Sheets that contain silicon: mean nearest-neighbour distance and layer spacing

Listed below are 7 sheets that contain silicon together with their mean nearest-neighbour distance and layer spacing. The values come from MACE-MPA-0+D3(BJ) calculations performed in MACE 0.3.16.

| crystal | form | mean nearest-neighbour distance (Å) | layer spacing (Å) |
|---|---|---|---|
| Hg6Si2O7 | 2 layers | 1.85 | 3.698 |
| SiSeS | 3 layers | 2.36 | 5.999 |
| SiS2 | 2 layers | 2.14 | 6.319 |
| SiGeP2 | 3 layers | 2.30 | 6.431 |
| Cr2SiGeTe6 | 3 layers | 2.56 | 6.718 |
| ScSiSe3 | 2 layers | 2.37 | 6.720 |
| YSiTe3 | 3 layers | 2.60 | 7.274 |

A larger layer spacing usually goes with a larger mean nearest-neighbour distance in this table. SiS2 and SiSeS run counter to this tendency. SiS2 has the larger layer spacing of the two, 6.319 Å against 5.999 Å, but a smaller mean nearest-neighbour distance, 2.14 Å against 2.36 Å. Among the crystals listed, YSiTe3 has the largest layer spacing, at 7.274 Å, while Hg6Si2O7 has the smallest, at 3.698 Å.